Here the calculated band gaps are shown for 20 crystals that contain gallium. The values come from LDA calculations carried out in VASP 6.6.1. The crystal structures used here were relaxed beforehand with PBE. Unlike the other columns, the mean atomic mass needs no calculation, since it is fixed by the formula alone. Band gaps calculated with LDA are usually smaller than measured ones.

| crystal | structure | mean atomic mass (u) | band gap (eV) |
|---|---|---|---|
| ScGaInN3 | I4mm | 45.25 | 0.74 |
| AlGaCo2 | P4/mmm | 53.64 | 0.00 |
| Al3GaSe6 | R3 | 62.45 | 0.29 |
| ScGaSi2O7 | C2 | 25.71 | 3.88 |
| GaAlAs2 | R3m | 61.64 | 0.48 |
| AlGa2In2P5 | R3m | 55.09 | 0.71 |
| Li4GaIn3Se8 | R3m | 67.11 | 0.00 |
| AlGa5P6 | R3 | 46.79 | 1.24 |
| Ta3Ga2 | P4/mbm | 136.46 | 0.00 |
| Ga2Se3 | Cc | 75.27 | 0.82 |
| La2Ga5In5Co | I-4m2 | 96.88 | 0.00 |
| ScGaO3 | C2/m | 32.54 | 3.21 |
| Ga3Ni9C | P4/mmm | 57.65 | 0.00 |
| Al2GaAs3 | Cmcm | 58.08 | 0.00 |
| Ga3Sb2As | Imm2 | 87.94 | 0.00 |
| AlGa5N6 | R3 | 38.30 | 2.10 |
| Ga2InN3 | Cm | 49.38 | 0.70 |
| AlGaSeO6 | P-42_1m | 30.19 | 0.44 |
| Ga2Ni3Sn2 | Cm | 78.99 | 0.00 |
| GaAlN2 | R-3m | 31.18 | 2.01 |

In this table, a higher mean atomic mass mostly goes along with a smaller band gap. This does not hold for Ga2Se3 and AlGaCo2. Although Ga2Se3 has the higher mean atomic mass of the two (75.27 u against 53.64 u), its band gap is larger, at 0.82 eV against 0.00 eV. The 3 crystals that contain scandium have a mean band gap of 2.61 eV, against 0.52 eV for the rest.